**Films that contain boron: density of states near the Fermi level, mean nearest-neighbour distance and work function**

The table below lists the density of states near the Fermi level, mean nearest-neighbour distance and work function of 13 films that contain boron. All values were calculated with PBEsol in the unnamed code.

| crystal | crystal structure | film | DOS within 0.2 eV of the Fermi level (states/eV per atom) | mean nearest-neighbour distance (Å) | work function (eV) |
|---|---|---|---|---|---|
| ZrTi3B2C2(100) | – | 9 Å, Zr at the surface | 0.379 | 2.02 | 3.11 |
| ThWB4(010) | Cmmm | 14.4 Å | 0.364 | 2.04 | 3.15 |
| ThReB4(010) | Cmmm | 4.8 Å | 0.783 | 2.02 | 3.30 |
| MgB2(10-11) | P6/mmm | 10.6 Å | 0.268 | 1.94 | 3.61 |
| ZrB2(10-11) | P6/mmm | 8.6 Å | 0.254 | 2.00 | 4.24 |
| Lu2AlGaB8(010) | Amm2 | 9.2 Å | 0.343 | 1.95 | 4.24 |
| Ni2B(100) | I4/mcm | 7.4 Å | 0.707 | 2.00 | 4.50 |
| TiB2(10-11) | P6/mmm | 6.1 Å | 0.353 | 1.90 | 4.53 |
| Co3B(100) | Pnma | 7.6 Å | 0.997 | 1.98 | 4.81 |
| RuB2(100) | Pmmn | 8.6 Å | 0.289 | 1.88 | 5.11 |
| Co2MoB4(001) | – | 12 Å, Co at the surface | 0.411 | 1.92 | 5.14 |
| Fe2CoNi3B6(010) | – | 9 Å, Co at the surface | 0.491 | 1.92 | 5.22 |
| FeNiB2(010) | – | 9 Å, Fe at the surface | 0.452 | 1.92 | 5.30 |

FeNiB2(010) has the largest work function in the table (5.30 eV), and ZrTi3B2C2(100) the smallest (3.11 eV). Crystals with a larger mean nearest-neighbour distance mostly have a smaller work function, though this is a tendency and not a strict rule.

The trend does not hold for Ni2B(100) and MgB2(10-11). The mean nearest-neighbour distance is 2.00 Å for Ni2B(100) and 1.94 Å for MgB2(10-11), while the work function is 4.50 eV and 3.61 eV respectively, so the work function of Ni2B(100) is larger. FeNiB2(010) and RuB2(100) do not follow the tendency either. Although the mean nearest-neighbour distance of FeNiB2(010) is larger (1.92 Å versus 1.88 Å), FeNiB2(010) has a work function that is larger than that of RuB2(100), 5.30 eV versus 5.11 eV.